### Crystals that contain indium: minimum optical phonon frequency, Poisson's ratio and elastic constant C13

The table lists the minimum optical phonon frequency, Poisson's ratio and elastic constant C13 of 19 crystals that contain indium, all calculated with PBEsol in VASP.

| crystal | structure | min. optical phonon at Γ (cm⁻¹) | Poisson's ratio | C13 (GPa) |
|---|---|---|---|---|
| InSn | NiAs type | 74.77 | 0.407 | 42 |
| In2AuPd2 | P3m1 | 70.78 | 0.397 | 78 |
| AlInCu2S4 | P-3m1 | 17.63 | 0.391 | 55 |
| YInN2 | R3m | 80.98 | 0.369 | 82 |
| InNi3 | I4/mmm | 151.10 | 0.355 | 167 |
| In2BAsP2 | P3m1 | 39.65 | 0.348 | 47 |
| LuGaIn2O6 | P-6m2 | 54.34 | 0.348 | 105 |
| GaInBiAs | R3m | 33.51 | 0.301 | 28 |
| InBAs2 | R3m | 54.61 | 0.301 | 51 |
| InB2N3 | P3m1 | 140.83 | 0.297 | 116 |
| In3As2P | I-4m2 | 48.46 | 0.295 | 47 |
| Ga2In3Sb2As3 | R3m | 24.87 | 0.291 | 30 |
| GaIn3Sb2P2 | R3m | 28.90 | 0.289 | 31 |
| AlIn3As4 | I-42m | 54.81 | 0.288 | 47 |
| Al2Ga3InP6 | P3m1 | 41.08 | 0.267 | 39 |
| LiInO2 | I4_1/amd | 125.79 | 0.265 | 71 |
| Al2Ga3InP6 | P-4m2 | 59.55 | 0.264 | 61 |
| Ga2InB2As5 | I-4m2 | 46.68 | 0.250 | 58 |
| InB2PN2 | I-4m2 | 158.00 | 0.242 | 128 |

In most cases, a higher minimum optical phonon frequency went with a higher elastic constant C13. InSn and Ga2InB2As5 went against this. With a minimum optical phonon frequency of 74.77 cm⁻¹, InSn exceeded Ga2InB2As5, at 46.68 cm⁻¹, yet the elastic constant C13 of InSn was 42 GPa and thus lower than the 58 GPa of Ga2InB2As5. The elastic constant C13 ranged from 28 GPa for GaInBiAs to 167 GPa for InNi3.